## Results: density of states near the Fermi level, Fermi velocity and volume per atom of crystals that contain iridium

For 9 crystals that contain iridium, we calculated the density of states near the Fermi level, Fermi velocity and volume per atom with PW91 in SIESTA 5.4.2, and the results are collected below. The mean atomic mass was worked out from the formula of each crystal, not from the calculations.

| crystal | DOS within 0.2 eV of the Fermi level (states/eV per atom) | mean Fermi velocity (×10⁵ m/s) | mean atomic mass (u) | volume per atom (Å³) |
|---|---|---|---|---|
| ZrIr3 (Cu3Au type) | 0.72 | 5.018 | 167.0 | 15.773 |
| PtIr (CsCl type) | 1.54 | 3.586 | 193.7 | 15.430 |
| TaIr3 (Cu3Au type) | 0.38 | 6.043 | 189.4 | 15.100 |
| AgIrRu2 (C2/m) | 1.43 | 2.779 | 125.6 | 14.932 |
| MgAlIr2 (Heusler) | 0.28 | 9.520 | 108.9 | 14.312 |
| Cu2AgIr (C2/m) | 0.69 | 3.806 | 106.8 | 14.299 |
| IrRu (R-3m) | 0.94 | 6.789 | 146.6 | 14.153 |
| IrRu2 (CdI2 type) | 0.96 | 5.698 | 131.5 | 14.075 |
| Ni2CuIr (Pmmm) | 1.49 | 1.946 | 93.3 | 12.136 |

The mean atomic mass and the volume per atom go roughly together in this table, in that a higher mean atomic mass usually comes with a larger volume per atom. Comparing IrRu and AgIrRu2 shows an exception. The mean atomic mass is higher for IrRu (146.6 u) than for AgIrRu2 (125.6 u). The volume per atom, however, is smaller for IrRu (14.153 Å³) than for AgIrRu2 (14.932 Å³). ZrIr3 has the largest volume per atom in the table, at 15.773 Å³, while Ni2CuIr has the smallest volume per atom, at 12.136 Å³.